Table of volume per atom and density for crystals that contain hafnium

The following table contains the volume per atom and density of 8 crystals that contain hafnium. These values were obtained by calculation with PBE, run in VASP. The mean atomic mass was determined from the chemical formula and not from the calculations.

| crystal | structure | volume per atom (Å³) | density (g/cm³) | mean atomic mass (u) |
|---|---|---|---|---|
| HfH5 | F-43m | 5.63 | 9.02 | 30.6 |
| HfTiH6 | R-3m | 6.73 | 7.17 | 29.1 |
| Hf3WO9 | P1 | 13.73 | 8.03 | 66.4 |
| Hf3Cu | ReO3 type | 29.53 | 8.42 | 149.8 |
| CaHf4 | P6/mmm | 31.30 | 8.00 | 150.8 |
| Hf2Pd2Se2Br2O3 | P6/mmm | 31.81 | 4.44 | 85.1 |
| Ba5HfO2 | P4mm | 33.34 | 5.58 | 112.1 |
| NdHf | P6_3/mmc | 38.75 | 6.92 | 161.4 |

- Crystals with a higher mean atomic mass tended to have a larger volume per atom as well.
- One exception was Hf3Cu, whose mean atomic mass of 149.8 u was higher than the 85.1 u of Hf2Pd2Se2Br2O3, while its volume per atom, 29.53 Å³, was smaller than that of Hf2Pd2Se2Br2O3, 31.81 Å³.
- The tendency was likewise broken by CaHf4 relative to Ba5HfO2. With 150.8 u, the mean atomic mass of CaHf4 was higher than the 112.1 u of Ba5HfO2, whereas the volume per atom of CaHf4 was smaller, at 31.30 Å³ compared with 33.34 Å³.
- No crystal in the table exceeded NdHf in volume per atom (38.75 Å³), and none fell below HfH5 (5.63 Å³).